**Point defects in crystals that contain zirconium: gap between filled and empty levels and maximum atomic spin moment**

Below are the gap between filled and empty levels and maximum atomic spin moment of 10 point defects in crystals that contain zirconium. None of these values is measured: each was calculated with PBE, using CP2K 2026.2. Structural relaxation was done beforehand, with PBEsol.

```
crystal     crystal structure                            defect  gap between filled and empty levels (eV)  max. spin moment of an atom (μB)
ZrHf3O8                  Amm2         N-doped, cell of 24 atoms                                       0.4                             0.700
ZrHfGe2O8                 I-4         F-doped, cell of 24 atoms                                       0.4                             0.747
ZrHfSi2O8               I-4m2         B-doped, cell of 36 atoms                                       0.2                             0.238
ZrHfTiGeO8                I-4  F interstitial, cell of 25 atoms                                       0.2                             0.248
Ba3ZrTi2O9              P-3m1  O interstitial, cell of 31 atoms                                       1.4                             1.329
ZrTi3O8                  C222        In-doped, cell of 36 atoms                                       0.3                             0.561
ZrHfO4                 P2_1/m      Hf vacancy, cell of 23 atoms                                       0.0                             0.000
ZrTiPb2O6                Pmm2        In-doped, cell of 40 atoms                                       0.3                             0.719
Zr2HfTiO8                C222                             25% V                                       0.5                             1.047
ZrO2                 P4_2/nmc        Cl-doped, cell of 24 atoms                                       0.1                             0.504
```

The gap between filled and empty levels ranges from 0.0 eV for the Hf vacancy in ZrHfO4 to 1.4 eV for the O interstitial in Ba3ZrTi2O9. Crystals with a larger maximum atomic spin moment tend to have a larger gap between filled and empty levels as well, although the trend is not perfect. Cl-doped ZrO2 and B-doped ZrHfSi2O8 go against this tendency. The maximum atomic spin moment is larger for Cl-doped ZrO2 (0.504 μB) than for B-doped ZrHfSi2O8 (0.238 μB), whereas the gap between filled and empty levels of Cl-doped ZrO2, 0.1 eV, is smaller than that of B-doped ZrHfSi2O8, 0.2 eV.